Calculated maximum atomic spin moment and distance to the site's neighbours of point defects in crystals that contain cobalt

For 21 point defects in crystals that contain cobalt, the maximum atomic spin moment and distance to the site's neighbours were calculated with PBEsol using the unnamed plane-wave code and are given below.

\begin{tabular}{lrrrr}
\hline
crystal & crystal structure & defect & max. spin moment of an atom (μB) & mean distance to neighbours (Å) \\
\hline
Fe2CoNi & P4/mmm & 16.7\% Mn & 2.5 & 2.42 \\
CoSi2 & fluorite & Fe-doped, cell of 48 atoms & 1.8 & 2.28 \\
Ga4FeCo3 & P4/mmm & 25\% Al & 0.3 & 2.47 \\
TaCo2 & cubic Laves & Sc-doped, cell of 24 atoms & 0.4 & 2.81 \\
Co3NiB2 & Cmmm & 16.7\% Pt & 0.9 & 2.52 \\
ZrTiCoSi2 & I-4m2 & 11.1\% Ta & 0.8 & 2.56 \\
Co5Ir5Ru2 & P3m1 & 6.67\% Pt & 1.7 & 2.63 \\
Co3PtSi4 & Amm2 & Au-doped, cell of 32 atoms & 0.2 & 2.74 \\
CoPt & P4/mmm & Ru-doped, cell of 32 atoms & 2.0 & 2.66 \\
Co2Cu4Pt & R3m & 6.25\% Ag, −3.6\% biaxial strain in the (0001) plane & 1.7 & 2.55 \\
Co3W & P6\_3/mmc & Zn-doped, cell of 24 atoms & 0.3 & 2.54 \\
MnGaCo2 & Heusler & Sn-doped, cell of 32 atoms & 2.7 & 2.52 \\
CoCuAg & P3m1 & Mn-doped, cell of 27 atoms & 3.5 & 2.68 \\
MnCo2Ge & Heusler & Ni-doped, cell of 32 atoms & 3.1 & 2.47 \\
La2Co3 & Cmce & 5.56\% Fe & 1.8 & 2.36 \\
LiCo2O4 & Imma & Na-doped, cell of 28 atoms & 2.3 & 2.14 \\
FeCoPt2 & P4/mmm & Mn-doped, cell of 32 atoms & 3.3 & 2.67 \\
Fe5Co2Ni2Pt & P4mm & 20\% Au & 2.8 & 2.70 \\
Co & fcc & Hf-doped, cell of 27 atoms & 1.7 & 2.55 \\
Co3Ir & Cmmm & 4.17\% Zn & 1.8 & 2.58 \\
HfCo2Sn & Heusler & Fe-doped, cell of 32 atoms & 1.2 & 2.66 \\
\hline
\end{tabular}

The data give no clear link between the distance to the site's neighbours and the maximum atomic spin moment. At the extremes of distance to the site's neighbours lie Sc-doped TaCo2, with 2.81 Å, and Na-doped LiCo2O4, with 2.14 Å. The mean distance to the site's neighbours is 2.66 Å among the 5 crystals that contain platinum and 2.51 Å among the others.